# Point defects in crystals that contain sulfur: maximum atomic spin moment and gap between filled and empty levels

For 10 point defects in crystals that contain sulfur, the table gives the maximum atomic spin moment and gap between filled and empty levels as obtained from AM05 calculations carried out with SIESTA. The atomic positions and cell shapes had already been relaxed with PBE before the present calculations.

| crystal | crystal structure | defect | max. spin moment of an atom (μB) | gap between filled and empty levels (eV) |
|---|---|---|---|---|
| MgCdS2 | P3m1 | Mn-doped, cell of 36 atoms | 4.506 | 1.61 |
| MnZnS2 | Cm | Zn-on-Mn antisite, cell of 32 atoms | 4.370 | 1.17 |
| MoS2 | – | Mo-on-S antisite, sheet, cell of 36 atoms | 1.783 | 0.21 |
| S | P3_121 | Sb-doped, cell of 27 atoms | 0.723 | 0.64 |
| LiScS2 | P3m1 | As-doped, cell of 36 atoms | 0.623 | 0.42 |
| Li5CuSO2 | P4/mmm | S-on-Cu antisite, cell of 36 atoms | 0.503 | 0.00 |
| Mg8SeS7 | P3m1 | Mg vacancy (site 4 of 8), cell of 47 atoms | 0.441 | 0.00 |
| Mg4Te3S | P3m1 | H interstitial, cell of 33 atoms | 0.420 | 0.34 |
| GaS | – | 12.5% As, sheet | 0.392 | 0.10 |
| KSbP2S7 | C2 | P vacancy, cell of 32 atoms | 0.293 | 0.20 |

The largest maximum atomic spin moment in the table belongs to Mn-doped MgCdS2 (4.506 μB), the smallest to the P vacancy in KSbP2S7 (0.293 μB). The gap between filled and empty levels and the maximum atomic spin moment go roughly hand in hand: a larger gap between filled and empty levels usually comes with a larger maximum atomic spin moment. The P vacancy in KSbP2S7 and the S-on-Cu antisite in Li5CuSO2 go against this trend. The P vacancy in KSbP2S7 has the larger gap between filled and empty levels of the two (0.20 eV against 0.00 eV), yet its maximum atomic spin moment, 0.293 μB, is smaller than that of the S-on-Cu antisite in Li5CuSO2, 0.503 μB. One more exception involves As-doped LiScS2 and the Mo-on-S antisite in MoS2. If we compare the two, the gap between filled and empty levels of As-doped LiScS2 is larger, 0.42 eV against 0.21 eV. Its maximum atomic spin moment, however, is smaller: 0.623 μB for As-doped LiScS2 and 1.783 μB for the Mo-on-S antisite in MoS2.